The table lists the formation energy and elastic constant C33 of 10 crystals that contain niobium, calculated with PET-OMAD-S in UPET.

```
crystal,structure,formation energy (eV/atom),C33 (GPa)
Nb4AlRuC2,P-3m1,-0.480,354.80
Ti5NbAl2C4,P3m1,-0.814,272.30
Nb3Pt4,I4/mmm,-0.602,386.83
Zr2TiNb3,P-6m2,0.169,225.00
Hf3NbN4,R-3m,-1.748,397.95
TaNb5N6,P-62m,-1.332,535.71
NbPbC2,P-3m1,0.770,271.13
TaNb4CN4,P3m1,-1.160,672.29
TaNb2C3,P-3m1,-0.651,416.56
TaNbSi2,R-3m,-0.206,186.90
```

The elastic constant C33 is highest for TaNb4CN4, at 672.29 GPa, and lowest for TaNbSi2, at 186.90 GPa. Crystals with a higher formation energy generally have a lower elastic constant C33, though not without exception. The tendency does not hold for Nb3Pt4 and Ti5NbAl2C4. Although Nb3Pt4 has a higher formation energy (-0.602 eV/atom, against -0.814 eV/atom for Ti5NbAl2C4), its elastic constant C33 of 386.83 GPa is higher than the 272.30 GPa of Ti5NbAl2C4.

Whether each of these crystals can actually be made is not settled by such calculations. Some are known only on paper.